## Calculated effective hole mass, formation energy and volume per atom of crystals that contain nitrogen

Below are 7 crystals that contain nitrogen with their effective hole mass, formation energy and volume per atom, all calculated with PBEsol+D3(BJ) using GPAW.

| crystal | hole mass (mₑ) | formation energy (eV/atom) | volume per atom (Å³) |
|---|---|---|---|
| Al5GaN6 (P31m) | 0.6 | -1.353 | 10.6 |
| ZnSiN2 (R3m) | 0.6 | -0.642 | 10.3 |
| Al2GaN3 (Cmc2_1) | 0.6 | -1.202 | 10.8 |
| AlGa2N3 (Cmc2_1) | 0.5 | -0.898 | 11.2 |
| Al2GaB3As3N3 (P-62m) | 0.2 | -0.026 | 14.8 |
| AlGa2B3As3N3 (P-62m) | 0.2 | 0.096 | 15.0 |
| B4PN3 (P-6m2) | 0.1 | -0.261 | 10.2 |

As a tendency, the effective hole mass is smaller where the formation energy is higher. AlGa2B3As3N3 and B4PN3 go against it. Although the formation energy of AlGa2B3As3N3 (0.096 eV/atom) is higher than that of B4PN3 (-0.261 eV/atom), its effective hole mass (0.2 mₑ) is larger than the 0.1 mₑ of B4PN3. Split the table: 3 crystals contain boron, with a mean formation energy of -0.064 eV/atom. The others average -1.024 eV/atom. Of these, AlGa2B3As3N3 has the highest formation energy (0.096 eV/atom) and Al5GaN6 the lowest formation energy (-1.353 eV/atom).